This section reports the volume per atom and formation energy of 10 crystals that contain silicon. The values were calculated with UPET, using PET-OMat-S.

```
crystal	volume per atom (Å³)	formation energy (eV/atom)
ZrHf3Ti4Si8 (Pm)	16.18	-0.79
TaVSi4 (P2)	13.82	-0.46
CoNi3Si3Ge (Pm)	12.40	-0.43
Ti2TaNbSi4 (Pmmm)	15.45	-0.39
SrSi2Sn2 (P-3m1)	27.11	-0.13
Si5Ge2 (R3m)	21.25	0.01
SiGe5Sn2 (Ima2)	26.47	0.07
SiGeSn (P3m1)	26.59	0.12
Si2Sn (I4/mmm)	19.78	0.39
CuSiC (half-Heusler)	12.13	1.32
```

For the crystals listed here, the volume per atom and the formation energy appear to be unrelated. A mean volume per atom of 24.99 Å³ is obtained for the 4 crystals that contain tin, compared with 15.21 Å³ for the others. Calculations of this kind do not show whether all of these crystals can be made, and some of them exist only on paper.